For 10 crystals of space group Fm-3m, the maximum zone-centre phonon frequency without LO shift, bulk modulus and shear modulus were calculated with MACE-MPA-0, using MACE. The results are given in the table below.

| crystal | max. phonon at Γ, no LO shift (cm⁻¹) | bulk modulus (GPa) | shear modulus (GPa) |
|---|---|---|---|
| CaLaBi2O6 | 670.8 | 102.29 | 34.1 |
| Ca2MgOsO6 | 822.5 | 131.62 | 44.2 |
| MgMoPb2O6 | 777.7 | 131.66 | 57.6 |
| Ba2TiRuO6 | 691.0 | 167.94 | 85.2 |
| Sr2NbAgO6 | 745.7 | 126.18 | 22.5 |
| Cd6Mo | 172.1 | 76.60 | 34.4 |
| Ba2ZrRuO6 | 728.0 | 161.96 | 81.3 |
| Sr2AgIO6 | 627.5 | 91.74 | 30.5 |
| PaBa2NdO6 | 739.2 | 114.00 | 49.1 |
| LiHf2BiO6 | 875.5 | 171.95 | 68.9 |

The bulk modulus and the shear modulus mostly move in the same direction. A crystal with a higher bulk modulus usually also has a higher shear modulus. Comparing Sr2NbAgO6 with Cd6Mo shows an exception. The bulk modulus of Sr2NbAgO6 is higher (126.18 GPa against 76.60 GPa), while its shear modulus is lower (22.5 GPa against 34.4 GPa). Averaged over the 3 crystals that contain barium, the bulk modulus is 147.97 GPa, compared with 118.86 GPa for the rest.